Table of density of states near the Fermi level and work function for films that contain hafnium

We ran LDA calculations in SIESTA for 20 films that contain hafnium, and the table gives their density of states near the Fermi level and work function. The geometries were taken from an earlier relaxation with PBE.

| crystal | crystal structure | film | DOS within 0.2 eV of the Fermi level (states/eV per atom) | work function (eV) |
|---|---|---|---|---|
| Zr2HfN3(110) | I4/mmm | 4.6 Å | 0.406 | 2.3 |
| ZrHfTiN3(010) | Imm2 | 4.5 Å | 0.507 | 2.5 |
| Hf2TiCN2(010) | Imm2 | 4.5 Å | 0.398 | 2.7 |
| ZrHfN(100) | Pmn2_1 | 6.6 Å | 0.881 | 2.9 |
| Hf4CN(010) | Cmmm | 15.2 Å | 0.643 | 3.0 |
| HfTi2(100) | C2/m | 21.2 Å | 1.284 | 3.1 |
| ZrHf3N4(11-20) | R-3m | 8.0 Å | 0.515 | 3.3 |
| Zr2Hf3(001) | C2/m | 21.7 Å | 1.180 | 3.3 |
| ZrHfN2(11-20) | P-6m2 | 9.5 Å | 0.500 | 3.4 |
| HfTi3(110) | P4/mmm | 10.6 Å | 1.922 | 3.5 |
| Hf2AlNi2(100) | P4/mbm | 3.5 Å | 0.988 | 3.5 |
| HfNbO4(010) | Pmmn | 5.4 Å | 0.338 | 3.7 |
| Hf3CoPd2Ge3(010) | Amm2 | 17.7 Å | 0.535 | 3.7 |
| HfTiSi2(010) | P2_1/m | 7.4 Å | 0.600 | 3.8 |
| HfP(001) | rock salt | 10.5 Å | 0.576 | 3.9 |
| HfWO4(010) | Cmmm | 14.0 Å | 0.700 | 3.9 |
| HfTiGe2(010) | Amm2 | 5.8 Å | 0.819 | 4.1 |
| HfCoNiSi2(100) | I-4m2 | 7.5 Å | 0.773 | 4.4 |
| HfTiSi4(010) | Amm2 | 3.6 Å | 0.941 | 4.6 |
| MgHf2IN3(110) | P4/mmm | 9.0 Å | 0.261 | 4.8 |

The largest work function in the table belongs to MgHf2IN3(110), at 4.8 eV. At the other end is Zr2HfN3(110), with 2.3 eV. In this table, the density of states near the Fermi level and the work function are not related in any clear way. Of the crystals in the table, 3 contain silicon. Their mean work function is 4.3 eV, and that of the others is 3.4 eV.